For 6 crystals that contain oxygen, the minimum direct gap, density and Young's modulus were computed with LDA+U in SIESTA, and the results appear in the table.

```
crystal,structure,minimum direct gap (eV),density (g/cm³),Young's modulus (GPa)
SnO2,rutile,0.6,6.844,198
TiSiO4,Cmmm,1.3,4.292,359
SnSiO4,Cmmm,2.0,5.923,321
TiO2,rutile,2.1,4.272,289
TiSnPb2O6,Fm-3m,2.6,8.886,193
TiSiO4,F-43m,4.5,1.882,66
```

The highest Young's modulus belonged to TiSiO4 (Cmmm) (359 GPa), the lowest to TiSiO4 (F-43m) (66 GPa). Broadly, the crystals with the higher Young's moduli were those with the smaller minimum direct gaps. One exception was SnSiO4 compared with SnO2. Its Young's modulus was higher, at 321 GPa versus 198 GPa, but its minimum direct gap, at 2.0 eV, was larger than the 0.6 eV of SnO2.